### Crystals of space group Pm, densities

This table holds the calculated densities of 9 crystals of space group Pm. The calculations were done in VASP 6.6.1 at the PBE level. The mean atomic mass in the table is not a calculated result. It follows directly from the formula.

| crystal | mean atomic mass (u) | density (g/cm³) |
|---|---|---|
| GeSn2Pb | 129.31 | 6.134 |
| ScBiSb2Te3Se3 | 111.72 | 5.794 |
| Pt7IrSi8 | 111.40 | 12.157 |
| NiPt3Si3Ge | 100.10 | 11.105 |
| GaIn5Sb2As4 | 98.92 | 5.334 |
| CoNiPt2Si4 | 77.52 | 9.466 |
| TiCoPt2Si4 | 76.16 | 8.629 |
| Hf2Ta3V3C8 | 71.80 | 11.003 |
| AlGa5P6 | 46.79 | 3.726 |

For these crystals, the mean atomic mass and the density appear to be unrelated. Splitting the table helps here: the 4 crystals that contain silicon have an average density of 10.339 g/cm³, the other crystals one of 6.398 g/cm³. PBE usually gives volumes slightly larger than measured, and so densities slightly too low.